We consider 9 crystals of three elements. Their band gaps, given in the table, are results of PBEsol0 calculations carried out in VASP. All structures entered the calculations in the form obtained from an earlier relaxation with PBEsol. It should be kept in mind that the mean atomic mass follows from the formula alone and is not a computed result.

```
crystal                    mean atomic mass (u)  band gap (eV)
ScAl2N3 (P3m1)                               23           4.88
SnSiO4 (P2_1)                                35           4.90
KNaSe (P4/nmm)                               47           3.61
ScTaO4 (P2/c)                                48           6.46
BaZrO3 (cubic perovskite)                    55           5.41
SrHfCu10 (P6/mmm)                            75           0.00
BaPbO3 (I4/mcm)                              79           1.10
Cd3Te2Se (Imm2)                             112           2.00
CsRb3I4 (Pm-3m)                             112           5.47
```

Of the crystals in the table, ScTaO4 has the largest band gap, at 6.46 eV, and SrHfCu10 the smallest, at 0.00 eV. In this table, the mean atomic mass and the band gap show no clear relation to each other.